This entry collects surface energy and mean nearest-neighbour distance of 13 films with (100) faces, each obtained with PET-OMat-S+D3(BJ) in UPET.

| crystal | crystal structure | film | surface energy (J/m²) | mean nearest-neighbour distance (Å) |
|---|---|---|---|---|
| LiSiNO(100) | Pca2_1 | 10.4 Å | 1.97 | 1.69 |
| GeSnO4(100) | Cmmm | 6.5 Å | 1.13 | 1.91 |
| ZrO2(100) | P4_2/nmc | 10.7 Å | 1.42 | 2.04 |
| YSc4N5(100) | C2/m | 9.3 Å | 3.30 | 2.10 |
| RuS2(100) | Pnnm | 9.0 Å | 1.98 | 2.22 |
| CoIrSi2(100) | P2_1 | 9.2 Å | 2.82 | 2.30 |
| Ga3Fe(100) | P4_2/mnm | 9.3 Å | 1.95 | 2.40 |
| AlIn2AsP2(100) | Imm2 | 4.2 Å | 0.72 | 2.41 |
| Zn4CdSe5(100) | I-4m2 | 6.1 Å | 0.55 | 2.45 |
| Ga3Sb2As(100) | I-4m2 | 4.2 Å | 0.60 | 2.54 |
| TiBrCl(100) | P4/nmm | 6.9 Å | 0.41 | 2.61 |
| KMgAs(100) | P4/nmm | 4.6 Å | 0.61 | 2.80 |
| Ba2CdAs2(100) | Cmc2_1 | 9.1 Å | 0.83 | 2.88 |

Where the mean nearest-neighbour distance is larger, the surface energy is mostly lower. Compare CoIrSi2(100) with GeSnO4(100): the mean nearest-neighbour distance is 2.30 Å against 1.91 Å, while the surface energy is 2.82 J/m² against 1.13 J/m², so the surface energy of CoIrSi2(100) is higher despite its larger mean nearest-neighbour distance. Similar mean nearest-neighbour distances (2.40 Å for Ga3Fe(100), 2.41 Å for AlIn2AsP2(100)) come here with clearly different surface energies, 1.95 J/m² and 0.72 J/m².